**Distance to the site's neighbours and change in volume per atom of point defects in crystals that contain arsenic**

The table below lists the distance to the site's neighbours and change in volume per atom of 9 point defects in crystals that contain arsenic, calculated with PET-OMat-S+D3(BJ) in UPET.

```json
[
  {"crystal": "InAs", "crystal structure": "wurtzite", "defect": "Sn-doped, cell of 36 atoms", "mean distance to neighbours (Å)": 2.6547, "change in volume (%)": 0.4},
  {"crystal": "AlGaInAs3", "crystal structure": "P3m1", "defect": "25% Si", "mean distance to neighbours (Å)": 2.4435, "change in volume (%)": 0.1},
  {"crystal": "Al2Ga4SbAs5", "crystal structure": "P3m1", "defect": "25% Be", "mean distance to neighbours (Å)": 2.3478, "change in volume (%)": -2.3},
  {"crystal": "In3AsP2", "crystal structure": "P3m1", "defect": "Zn-doped, cell of 24 atoms", "mean distance to neighbours (Å)": 2.4239, "change in volume (%)": -2.2},
  {"crystal": "Zn2Sn2SbAs3", "crystal structure": "C2", "defect": "Au-doped, cell of 32 atoms", "mean distance to neighbours (Å)": 2.5486, "change in volume (%)": 0.5},
  {"crystal": "Al2SbAs", "crystal structure": "P3m1", "defect": "16.7% Zn", "mean distance to neighbours (Å)": 2.5011, "change in volume (%)": -0.5},
  {"crystal": "Rb3As5O9", "crystal structure": "P31m", "defect": "Si-doped, cell of 34 atoms", "mean distance to neighbours (Å)": 1.6530, "change in volume (%)": -2.6},
  {"crystal": "AlGa2SbAs2", "crystal structure": "Cm", "defect": "Bi-doped, cell of 36 atoms", "mean distance to neighbours (Å)": 2.6921, "change in volume (%)": 0.6},
  {"crystal": "GaIn3AsN3", "crystal structure": "Cm", "defect": "8.33% S, +1% biaxial strain in the (11-20) plane", "mean distance to neighbours (Å)": 2.4854, "change in volume (%)": 3.5}
]
```

Where the distance to the site's neighbours is larger, the change in volume per atom is usually larger too. The trend has exceptions. Sn-doped InAs has a larger distance to the site's neighbours than GaIn3AsN3 with 8.33% S (2.6547 Å against 2.4854 Å), yet its change in volume per atom, 0.4 %, is smaller than that of GaIn3AsN3 with 8.33% S, 3.5 %. The largest distance to the site's neighbours in the table, 2.6921 Å, is found for Bi-doped AlGa2SbAs2. At the other end, Si-doped Rb3As5O9 has the smallest distance to the site's neighbours, 1.6530 Å.